## Computed minimum direct gap and energy above the bulk for sheets that contain sulfur

This entry records the minimum direct gap and energy above the bulk of 12 sheets that contain sulfur. The values came from PBE+D3(BJ) calculations run in VASP.

| crystal | form | minimum direct gap (eV) | energy above the bulk (J/m²) |
|---|---|---|---|
| Mo3Te2S4 | single layer | 1.59 | 0.601 |
| Re2WMo2S10 | single layer | 0.55 | 0.525 |
| Pt2SnSe5S | 2 layers | 0.90 | 0.525 |
| SbAsTe2S | 3 layers | 0.56 | 0.458 |
| Sb6Te8S | 2 layers | 0.48 | 0.443 |
| ZrHfS6 | 2 layers | 1.02 | 0.415 |
| YBiSe2S | single layer | 1.91 | 0.376 |
| In2Sb2Te3S3 | 2 layers | 0.21 | 0.369 |
| Sn5SeS9 | 2 layers | 1.11 | 0.349 |
| GaTlS2 | single layer | 1.14 | 0.345 |
| Ga4Te2SeS | 3 layers | 0.92 | 0.314 |
| In8Te2Se5S | 2 layers | 1.05 | 0.309 |

The energy above the bulk was highest for Mo3Te2S4 (0.601 J/m²) and lowest for In8Te2Se5S (0.309 J/m²). Comparing the energy above the bulk with the minimum direct gap gave no clear pattern for this set. Although the energy above the bulk was almost equal for YBiSe2S and In2Sb2Te3S3 (0.376 J/m², 0.369 J/m²), the minimum direct gap was 1.91 eV for YBiSe2S and 0.21 eV for In2Sb2Te3S3.